A survey of crystals of four elements: computed formation energy and minimum direct gap

The following table reports calculated values of the formation energy and minimum direct gap for 9 crystals of four elements, obtained at the PBEsol level in VASP.

| crystal | formation energy (eV/atom) | minimum direct gap (eV) |
|---|---|---|
| AlB2BiO6 (C2) | -2.3538 | 4.44 |
| Al2GaBiO6 (Pm) | -2.2293 | 2.72 |
| ZrSi3Sn2O12 (P1) | -2.4273 | 2.41 |
| SrSc2TiO6 (Pmc2_1) | -3.2474 | 2.39 |
| ScBSF4 (F-43m) | -2.2971 | 1.95 |
| ZnAgAsO4 (I-4) | -1.0900 | 1.23 |
| Li4ScNbN4 (P2/m) | -1.1263 | 0.99 |
| ScAl3In2N6 (P3m1) | -0.9280 | 0.75 |
| Ca6AsPN2 (P4/mmm) | -1.1325 | 0.65 |

SrSc2TiO6 has the lowest formation energy in the table, -3.2474 eV/atom, whereas that of ScAl3In2N6, -0.9280 eV/atom, is the highest. Taken together, the entries show the minimum direct gap falling as the formation energy grows in most cases, so that a higher formation energy mostly goes with a smaller minimum direct gap.

One pair that goes against it is AlB2BiO6 and SrSc2TiO6. Although AlB2BiO6 has the higher formation energy, -2.3538 eV/atom compared with -3.2474 eV/atom, its minimum direct gap of 4.44 eV is larger than the 2.39 eV of SrSc2TiO6. Another case runs against the tendency. Although the formation energy of ZnAgAsO4 (-1.0900 eV/atom) is higher than that of Ca6AsPN2 (-1.1325 eV/atom), its minimum direct gap, at 1.23 eV, is larger than the 0.65 eV found for Ca6AsPN2. The 3 crystals that contain nitrogen have a mean formation energy of -1.0623 eV/atom, compared with -2.2742 eV/atom for the remainder.